This table holds calculated mean nearest-neighbour distance and density for 9 crystals of three elements. The method was PBE, run in VASP. Bear in mind that the mean atomic mass is not a computed value. The formula fixes it.

| crystal | structure | mean nearest-neighbour distance (Å) | mean atomic mass (u) | density (g/cm³) |
|---|---|---|---|---|
| ScNb3Al12 | P4mm | 2.7791 | 40.47 | 4.115 |
| Pt4Pb7Sb | R3 | 2.7609 | 196.04 | 12.412 |
| ScGaN2 | P-3m1 | 2.1945 | 35.67 | 5.552 |
| Ta5NbSb2 | P-4m2 | 2.7245 | 155.15 | 13.864 |
| Ga3BAs4 | R3m | 2.3335 | 64.96 | 5.071 |
| TaSnS8 | P422 | 2.2331 | 55.61 | 4.131 |
| Hf3GeO8 | P4/mmm | 2.1714 | 61.34 | 9.612 |
| LaPtSn | P-62m | 2.9719 | 150.90 | 10.355 |
| NiPdSi2 | P2_1/m | 2.3508 | 55.32 | 6.713 |

Compare the density with the mean atomic mass. In most cases the crystal whose density is higher also has the higher mean atomic mass. Compare ScGaN2 and TaSnS8. ScGaN2 has the higher density, 5.552 g/cm³ against 4.131 g/cm³. But its mean atomic mass, 35.67 u, is lower than the 55.61 u of TaSnS8. TaSnS8 is the less dense crystal, though its atoms are heavier. That comes down to volume. Each atom occupies 22.4 Å³ in TaSnS8 and 10.7 Å³ in ScGaN2. Mass divided by volume per atom gives the density. Another counter-example is NiPdSi2 compared with Ga3BAs4. The higher density belongs to NiPdSi2, with 6.713 g/cm³ against 5.071 g/cm³. Even so, NiPdSi2 has a mean atomic mass of 55.32 u, which is lower than the 64.96 u of Ga3BAs4. Compare Ga3BAs4 with NiPdSi2. The first has heavier atoms but the lower density. The whole reason is the room they take up: 21.3 Å³ per atom, against 13.7 Å³. Density is mean atomic mass over volume per atom. The density ranges from 4.115 g/cm³ for ScNb3Al12 to 13.864 g/cm³ for Ta5NbSb2.